Table of lattice parameter a, minimum direct gap and density for a set of crystals of space group R3m that contain nitrogen

This table brings together the lattice parameter a, minimum direct gap and density of 10 crystals of space group R3m that contain nitrogen. The numbers come from calculations with LAK in VASP.

| crystal | a (Å) | minimum direct gap (eV) | density (g/cm³) |
|---|---|---|---|
| AlBN2 | 2.87 | 5.09 | 3.29 |
| MgSiN2 | 3.08 | 2.42 | 3.07 |
| GaAlN2 | 3.16 | 3.46 | 4.65 |
| YSc2Ga2N5 | 3.22 | 2.03 | 5.61 |
| AlBAsN | 3.27 | 1.35 | 4.17 |
| InAlN2 | 3.33 | 1.49 | 5.32 |
| YSc2In2N5 | 3.33 | 2.29 | 6.18 |
| YAlN2 | 3.41 | 3.13 | 4.13 |
| MgSnN2 | 3.43 | 0.22 | 4.98 |
| NaGeNO | 3.75 | 0.89 | 2.94 |

- The lattice parameter a and the minimum direct gap pull in opposite directions. A larger lattice parameter a usually means a smaller minimum direct gap.
- Compare YAlN2 with YSc2Ga2N5: the lattice parameter a is larger for YAlN2 (3.41 Å against 3.22 Å), while the minimum direct gap is larger (3.13 eV against 2.03 eV).
- Close in lattice parameter a (3.41 Å and 3.43 Å), YAlN2 and MgSnN2 still end up well apart in minimum direct gap (3.13 eV and 0.22 eV).